# Formation energy and minimum direct gap for a set of crystals that contain silicon

Calculations with r2SCAN+rVV10 in the unnamed code were performed for 16 crystals that contain silicon, and the resulting formation energy and minimum direct gap are collected in the table below.

\begin{tabular}{lrr}
\hline
crystal & formation energy (eV/atom) & minimum direct gap (eV) \\
\hline
Zn2SiSnP4 (I-4) & -0.322 & 1.7 \\
SiSnPb2O8 (Cmm2) & -1.644 & 0.2 \\
HfSi2GeO8 (Pmm2) & -2.522 & 3.9 \\
TiSi3O8 (P3m1) & -3.023 & 4.9 \\
SiGeSn (C2/m) & 0.075 & 0.5 \\
HfSiO4 (P6\_3mc) & -3.219 & 5.2 \\
ZnSiN2 (R3m) & -0.693 & 1.2 \\
SiSbTe3 (R-3) & -0.136 & 0.7 \\
SiPS3 (Pc) & -0.258 & 1.9 \\
ZnSiPbSe4 (I-4) & -0.495 & 1.7 \\
Hf2SiSnO8 (Cmm2) & -3.024 & 3.6 \\
SiO2 (P6\_222) & -3.041 & 6.4 \\
HfSiO4 (I4\_1/amd) & -3.510 & 6.4 \\
ZnSiO3 (R-3) & -2.440 & 5.0 \\
SiGeSn2O8 (P2) & -2.138 & 3.0 \\
ThHfSi2O8 (I-4m2) & -3.523 & 5.6 \\
\hline
\end{tabular}

Averaged over the 10 crystals that contain oxygen, the minimum direct gap is 4.4 eV, and averaged over the others, 1.3 eV. A larger minimum direct gap tends to go with a lower formation energy in this table. SiPS3 and SiSnPb2O8 run against this tendency. Although SiPS3 has the larger minimum direct gap (1.9 eV, compared with 0.2 eV for SiSnPb2O8), its formation energy of −0.258 eV/atom is higher than the −1.644 eV/atom of SiSnPb2O8. A further exception is given by ZnSiO3 and Hf2SiSnO8. The larger minimum direct gap is found for ZnSiO3 (5.0 eV against 3.6 eV), yet its formation energy (−2.440 eV/atom) is higher than that of Hf2SiSnO8 (−3.024 eV/atom).